Using FLEUR at the PBEsol level, I obtained the densities of states near the Fermi level of 13 crystals that contain silicon, as listed below. Before these calculations, I relaxed the crystal structures with LDA. Unlike the other columns, the mean atomic mass comes from the formula and not from any calculation.

| crystal | structure | mean atomic mass (u) | DOS within 0.2 eV of the Fermi level (states/eV per atom) |
|---|---|---|---|
| La3Si2 | P4/mbm | 94.6 | 1.118 |
| TaSi | P6_3/mmc | 104.5 | 0.809 |
| HfVSi2 | Pmn2_1 | 71.4 | 0.623 |
| PtWSi | Cmcm | 135.7 | 0.607 |
| TiSi | Cmmm | 38.0 | 0.548 |
| ZrTaSiGe | Pmm2 | 93.2 | 0.452 |
| Hf2NiPtSi4 | Pm | 90.4 | 0.332 |
| TiSi | Pnma | 38.0 | 0.284 |
| PdSi | Pnma | 67.3 | 0.272 |
| PdPt3Si3Ge | Pm | 106.1 | 0.235 |
| Pt4Si3Ge | R3m | 117.2 | 0.233 |
| WMoSi3Ge | P4mm | 72.8 | 0.095 |
| WSi2 | I4/mmm | 80.0 | 0.080 |

In this table La3Si2 has the highest density of states near the Fermi level, 1.118 states/eV per atom, and WSi2 the lowest, 0.080 states/eV per atom. Knowing the density of states near the Fermi level of a crystal in this table tells me little about its mean atomic mass. Averaged over the 4 crystals that contain germanium, the density of states near the Fermi level is 0.254 states/eV per atom. The remaining crystals average 0.519 states/eV per atom.